Below are the calculated work function and density of states near the Fermi level of 18 films with (110) faces. All values were obtained with vdW-DF-cx in SIESTA 5.4.2. The crystal structures had been relaxed beforehand with PBEsol.

| crystal | crystal structure | film | work function (eV) | DOS within 0.2 eV of the Fermi level (states/eV per atom) |
|---|---|---|---|---|
| BeNi(110) | CsCl type | 11.0 Å | 5.226 | 0.407 |
| CoRuSi2(110) | P4/mmm | 4.1 Å | 4.989 | 0.730 |
| Fe3Ni5Ru2(110) | – | 9 Å, Ru at the surface | 4.828 | 1.486 |
| Al6Rh5Ru5Ge4(110) | – | 10 Å, Ge at the surface | 4.750 | 0.458 |
| Al2FeIr(110) | Heusler | 8.3 Å | 4.716 | 0.900 |
| Al2NiRu(110) | P4/mmm | 8.4 Å | 4.715 | 0.539 |
| MnAlFe2(110) | Heusler | 6.0 Å | 4.689 | 1.653 |
| Zn2NiPt(110) | Pmmm | 8.6 Å | 4.565 | 0.384 |
| MnGaCo2(110) | Heusler | 8.0 Å | 4.551 | 1.018 |
| VIr(110) | P4/mmm | 9.6 Å | 4.516 | 1.117 |
| InCo(110) | CsCl type | 8.7 Å | 4.457 | 1.077 |
| FeNi(110) | – | 9 Å, Fe at the surface | 4.435 | 0.841 |
| TiAlCo2(110) | P4/mmm | 6.2 Å | 4.414 | 0.578 |
| Mn2CoGe(110) | F-43m | 4.0 Å | 4.122 | 0.771 |
| La5Al3In2Ge5(110) | – | 8 Å, In at the surface | 3.433 | 0.501 |
| Nb4CrN5(110) | I4/mmm | 8.6 Å | 3.159 | 0.459 |
| LaBi2(110) | Cmce | 9.2 Å | 3.137 | 0.713 |
| La5Zn2Al3Ge5(110) | – | 8 Å, Zn at the surface | 3.011 | 0.565 |

BeNi(110) shows the largest work function, 5.226 eV, while La5Zn2Al3Ge5(110) shows the smallest work function, 3.011 eV. The density of states near the Fermi level and the work function show no clear relation in this table. The mean work function is 3.194 eV among the 3 crystals that contain lanthanum and 4.542 eV among the others.